Below are 11 films that contain ruthenium with their surface energy and work function. I computed every value in GPAW at the PBE level.

| crystal | crystal structure | film | surface energy (J/m²) | work function (eV) |
|---|---|---|---|---|
| NiRuSiGe(100) | P2_1 | 14.0 Å | 1.5 | 4.3 |
| CoIrRu2(100) | I4/mmm | 7.4 Å | 2.9 | 5.1 |
| Ru2SbP(010) | Pmn2_1 | 6.5 Å | 1.5 | 4.3 |
| NbAlRu2(110) | P4/mmm | 8.8 Å | 2.2 | 4.5 |
| RuSi(001) | P2_13 | 7.1 Å | 2.1 | 4.7 |
| Al3Ru2(001) | I4/mmm | 14.4 Å | 1.3 | 3.3 |
| RuMoN2(11-20) | P6_3/mmc | 4.3 Å | 1.8 | 4.3 |
| Al2Ru(100) | I4/mmm | 4.7 Å | 2.5 | 4.4 |
| Al2CuRu(110) | Cmme | 8.7 Å | 1.6 | 4.6 |
| Ni2RuSi6(110) | Immm | 9.5 Å | 1.2 | 5.0 |
| VRuO4(010) | Cmmm | 6.7 Å | 0.4 | 6.2 |

The work function and the surface energy do not follow each other in any clear way here. I find the largest work function for VRuO4(010) (6.2 eV) and the smallest work function for Al3Ru2(001) (3.3 eV). The 4 crystals that contain aluminium have a mean work function of 4.2 eV, the others one of 4.8 eV. CoIrRu2(100) and Ni2RuSi6(110) have nearly the same work function (5.1 eV and 5.0 eV), but clearly different surface energy: 2.9 J/m² against 1.2 J/m².